Calculated mean nearest-neighbour distance and minimum optical phonon frequency for crystals of space group Pm that contain oxygen

The 13 crystals of space group Pm that contain oxygen in the table come with their mean nearest-neighbour distance and minimum optical phonon frequency. These are PET-MAD-S 1.6 results from UPET.

\begin{tabular}{lrr}
\hline
crystal & mean nearest-neighbour distance (Å) & min. optical phonon at Γ (cm⁻¹) \\
\hline
K2TaNbO6 & 2.083 & -104 \\
TaNb2VO10 & 1.816 & -176 \\
TaNbP2O10 & 1.652 & -480 \\
WPbO5 & 1.921 & -198 \\
ZrWO5 & 1.895 & -146 \\
TiWO5 & 1.839 & -287 \\
TaNbAs2O10 & 1.817 & -147 \\
ZrCrO5 & 1.795 & -570 \\
ZrMoO5 & 1.880 & -289 \\
HfWO5 & 1.895 & -137 \\
Ta3VO10 & 1.868 & -158 \\
TaSbO5 & 1.920 & 60 \\
TaNbSb2O10 & 1.926 & -30 \\
\hline
\end{tabular}

On the whole, the mean nearest-neighbour distance is larger in crystals whose minimum optical phonon frequency is higher. TaNb2VO10 and ZrMoO5 go against this tendency. TaNb2VO10 has the higher minimum optical phonon frequency (-176 cm⁻¹ against -289 cm⁻¹), but its mean nearest-neighbour distance is smaller (1.816 Å against 1.880 Å).

The table follows the usual convention of writing imaginary phonon frequencies as negative values. A structure with such a frequency is not stable in this form.